# Crystals of space group Imm2 that contain phosphorus: mean nearest-neighbour distance, formation energy and estimated Vickers hardness

The table covers 7 crystals of space group Imm2 that contain phosphorus. Their mean nearest-neighbour distance, formation energy and estimated Vickers hardness were obtained from calculations with PBEsol in VASP. Unlike the other columns, the mean atomic mass does not come from the calculations but from the formula.

| crystal | mean nearest-neighbour distance (Å) | formation energy (eV/atom) | estimated Vickers hardness (GPa) | mean atomic mass (u) |
|---|---|---|---|---|
| B5SbAs2P2 | 2.0418 | -0.0364 | 19.0 | 39 |
| Ga3AsPN | 2.2082 | -0.2197 | 8.1 | 55 |
| Al2InP2N | 2.0972 | -0.5339 | 7.4 | 41 |
| Ga5SbAs2P2 | 2.4344 | -0.2764 | 6.5 | 68 |
| Al2InAsP2 | 2.4228 | -0.4032 | 5.8 | 51 |
| Al5SbAs2P2 | 2.4460 | -0.3916 | 5.8 | 47 |
| Al3In2As3P2 | 2.4579 | -0.3544 | 5.4 | 60 |

- Where the estimated Vickers hardness is higher, the mean nearest-neighbour distance is usually smaller.
- Ga3AsPN has a higher estimated Vickers hardness than Al2InP2N, 8.1 GPa against 7.4 GPa, but a larger mean nearest-neighbour distance, 2.2082 Å against 2.0972 Å. This runs against the trend.
- Splitting the table into the 4 crystals that contain aluminium and the rest gives mean estimated Vickers hardnesses of 6.1 GPa and 11.2 GPa.
- Within one group, the estimated Vickers hardness follows no monotonic course along the series B5SbAs2P2 19.0 GPa, Al5SbAs2P2 5.8 GPa, Ga5SbAs2P2 6.5 GPa.